For 11 films with (0001) faces, the density of states near the Fermi level and work function were calculated with LDA, using SIESTA 5.4.2, and are listed in the table. The crystal structures had been relaxed with PBEsol before these calculations.

| crystal | crystal structure | film | DOS within 0.2 eV of the Fermi level (states/eV per atom) | work function (eV) |
|---|---|---|---|---|
| AgAuPd(0001) | – | 14 Å, Pd at the surface | 0.46 | 5.59 |
| Fe2O3(0001) | R-3c | 6.6 Å | 0.84 | 4.51 |
| Y(0001) | hcp | 16.7 Å | 2.10 | 2.72 |
| Ti2O3(0001) | R-3c | 9.3 Å | 1.02 | 2.72 |
| NbSi2(0001) | P6_222 | 6.6 Å | 0.91 | 4.15 |
| NiAgAu(0001) | – | 14 Å, Ni at the surface | 1.31 | 4.69 |
| Li3Ga2(0001) | R-3m | 9.2 Å | 0.45 | 4.24 |
| TiW2(0001) | CdI2 type | 13.7 Å | 0.97 | 3.80 |
| LiAgAu(0001) | – | 14 Å, Li at the surface | 0.36 | 3.06 |
| Fe2Ni(0001) | CdI2 type | 12.1 Å | 1.28 | 3.86 |
| Fe2Co3(0001) | – | 10 Å, Fe at the surface | 1.23 | 5.16 |

There is no clear connection between the work function and the density of states near the Fermi level of these crystals. At 2.10 states/eV per atom, the density of states near the Fermi level of Y(0001) is the highest in the set. At the other end is LiAgAu(0001), with 0.36 states/eV per atom.